**Crystals that contain sulfur and their calculated maximum zone-centre phonon frequency without LO shift, volume per atom and density**

We list 9 crystals that contain sulfur in the table below. Each row shows the maximum zone-centre phonon frequency without LO shift, volume per atom and density of one crystal. These values were computed with PBE in VASP 6.6.1.

| crystal | max. phonon at Γ, no LO shift (cm⁻¹) | volume per atom (Å³) | density (g/cm³) |
|---|---|---|---|
| Hg4Te3S (P-4m2) | 196 | 34.2 | 7.38 |
| HfS2 (Fd-3m) | 324 | 23.3 | 5.77 |
| Mg2ZnCdS4 (I-42m) | 333 | 23.0 | 3.20 |
| SrZrAg2S4 (Cmm2) | 342 | 22.7 | 4.79 |
| LaAgSO (P3m1) | 263 | 22.4 | 5.47 |
| YS (rock salt) | 282 | 21.1 | 4.76 |
| ZrHfS4 (P2_1/m) | 344 | 20.4 | 5.40 |
| ZrSO (half-Heusler) | 359 | 16.1 | 4.79 |
| BaSiSO6 (F-43m) | 587 | 10.9 | 4.97 |

Among these crystals, the maximum zone-centre phonon frequency without LO shift is highest for BaSiSO6 (587 cm⁻¹). It is lowest for Hg4Te3S (196 cm⁻¹). As a rule, a higher maximum zone-centre phonon frequency without LO shift goes with a smaller volume per atom in this table. HfS2 and LaAgSO form an exception. HfS2 has the higher maximum zone-centre phonon frequency without LO shift of the two, with 324 cm⁻¹ against 263 cm⁻¹. Its volume per atom, however, is larger, with 23.3 Å³ against 22.4 Å³. Of the crystals in the table, 3 contain oxygen. For these, the maximum zone-centre phonon frequency without LO shift averages 403 cm⁻¹. For the rest, it averages 304 cm⁻¹.

PBE usually gives volumes slightly larger than measured. Its densities are therefore slightly too low. Whether each of these crystals can be made is not shown by these calculations. Some have so far existed only on paper.